The change in volume per atom and distance to the site's neighbours shown below for 11 sulfur-doped crystals that contain nitrogen were calculated with PET-OMAD-S, with every run done in UPET.

\begin{tabular}{lrrrr}
\hline
crystal & crystal structure & defect & change in volume (\%) & mean distance to neighbours (Å) \\
\hline
Ti2AlN & P6\_3/mmc & S-doped, cell of 32 atoms & 3.2 & 2.23 \\
TiN & I4/mmm & S-doped, −0.75\% biaxial strain in the (001) plane, cell of 32 atoms & 1.7 & 2.28 \\
TaNbVN3 & P3m1 & S-doped, cell of 24 atoms & 3.8 & 2.28 \\
TiMoN2 & P-6m2 & S-doped, cell of 36 atoms & 3.1 & 2.29 \\
MoN & P6\_3/mmc & S-doped, cell of 32 atoms & 2.9 & 2.30 \\
Ga3AsN2 & P3m1 & S-doped, cell of 24 atoms & 6.3 & 2.37 \\
Ti4MoN5 & C2/m & S-doped, cell of 30 atoms & 3.8 & 2.37 \\
Hf2Ti2CN3 & P4/mmm & S-doped, cell of 32 atoms & 2.9 & 2.40 \\
Al3GaAs2N2 & R3m & S-doped, cell of 32 atoms & 4.7 & 2.42 \\
ScInN2 & P2/m & S-doped, cell of 24 atoms & 4.7 & 2.47 \\
Zr2CN & P-6m2 & S-doped, cell of 32 atoms & 2.9 & 2.55 \\
\hline
\end{tabular}

The largest distance to the site's neighbours in the table, 2.55 Å, is found for S-doped Zr2CN. At the other end, S-doped Ti2AlN has the smallest distance to the site's neighbours, 2.23 Å. The distance to the site's neighbours and the change in volume per atom appear to vary independently here. The 5 crystals that contain titanium have a mean distance to the site's neighbours of 2.31 Å, compared with 2.40 Å for the rest.